The table lists the lattice parameter a and density of 8 crystals of space group P3m1, calculated with PBE+D3(BJ)-ATM in the unnamed code. The mean atomic mass is not a result of the calculations but follows from the formula.

```
crystal    mean atomic mass (u)  a (Å)  density (g/cm³)
GaTlSeS                      96  3.864            6.200
GaAgSeS                      72  3.956            5.059
GaCuSeS                      61  3.769            4.763
ZrTiSe2S2                    60  3.571            4.657
NaLiTe2                      71  4.704            4.326
NaLiSe2                      47  4.380            3.617
NaLiO2                       15  3.453            2.484
NaLiS2                       24  4.185            2.099
```

The table shows a tendency for the density to increase with the mean atomic mass. NaLiTe2 and GaCuSeS go against this tendency: NaLiTe2 has the higher mean atomic mass (71 u against 61 u), yet its density is lower (4.326 g/cm³ against 4.763 g/cm³). Why is NaLiTe2 less dense despite its heavier atoms? Each atom of NaLiTe2 occupies 27.361 Å³, while an atom of GaCuSeS occupies 21.294 Å³, and this larger volume outweighs the higher mass. NaLiS2 shows the lowest density, 2.099 g/cm³, and GaTlSeS the highest, 6.200 g/cm³.